**Data set of germanium-doped crystals with substitution energy and density of states near the Fermi level**

With PBE in CP2K, the substitution energy and density of states near the Fermi level were calculated for 10 germanium-doped crystals. The table collects the results.

\begin{tabular}{lrrrr}
\hline
crystal & crystal structure & defect & substitution energy (eV) & DOS within 0.4 eV of the Fermi level (states/eV per atom) \\
\hline
CaAl2 & cubic Laves & Ge-doped, cell of 24 atoms & -0.239 & 0.473 \\
ZrSi2 & Fddd & Ge-doped, cell of 36 atoms & 0.132 & 0.351 \\
In2SbAs & P4mm & Ge-doped, cell of 32 atoms & 0.261 & 0.406 \\
Ca3TiBi2C & P-6m2 & Ge-doped, cell of 28 atoms & 0.360 & 0.683 \\
Al3Ag & C2/m & Ge-doped, cell of 36 atoms & 0.444 & 0.351 \\
NiSi2 & fluorite & Ge-doped, cell of 24 atoms & 0.498 & 0.294 \\
PdPtSi & half-Heusler & Ge-doped, cell of 24 atoms & 0.806 & 0.422 \\
W3MoSi8 & P2/m & Ge-doped, cell of 24 atoms & 0.833 & 0.141 \\
AlGaPN & R3m & Ge-doped, cell of 28 atoms & 1.030 & 0.116 \\
TiTa2C3 & C2/m & Ge-doped, −0.75\% biaxial strain in the (11-20) plane, cell of 24 atoms & 5.055 & 0.304 \\
\hline
\end{tabular}

A higher density of states near the Fermi level usually comes with a lower substitution energy in this table, with some exceptions. For Ge-doped PdPtSi and Ge-doped ZrSi2 the tendency is reversed: density of states near the Fermi level 0.422 states/eV per atom against 0.351 states/eV per atom, substitution energy 0.806 eV against 0.132 eV, so Ge-doped PdPtSi has the higher density of states near the Fermi level but the higher substitution energy. Neutral defects only are considered here. Their energies count atoms as exchanged with the pure elements.